**Band gap and density for a set of crystals that contain oxygen**

The band gap and density of 15 crystals that contain oxygen are listed below. They were computed with VASP 6.6.1, using PBEsol.

```
crystal           structure  band gap (eV)  density (g/cm³)
MgCrO3     cubic perovskite           0.00              4.2
ZrHf5N6O3                Cm           1.88             10.6
La2LuAlO6              C2/m           3.77              7.6
LaAl2FeO6            P4/mmm           0.00              5.7
ZrGe3O8                  Cm           2.37              5.3
BaO2                   Cmmm           2.02              5.8
Na2Zn2O3           P4_32_12           1.26              4.2
MgZnCd4O6                Cm           0.29              6.0
ZnCdGeO4             Pmc2_1           0.96              7.0
LaTiAl2O6            P4/mmm           0.00              5.6
TiSnO4                I-4m2           2.37              5.0
FePb2TeO6             Fm-3m           0.00              8.9
TiSiN2O                  Cc           2.50              2.8
SrPbO2                 Pma2           1.14              7.8
GaInCd3O6               R3m           0.00              6.5
```

The density does not follow the band gap in any clear way in this table.

PBEsol usually gives band gaps that are smaller than measured.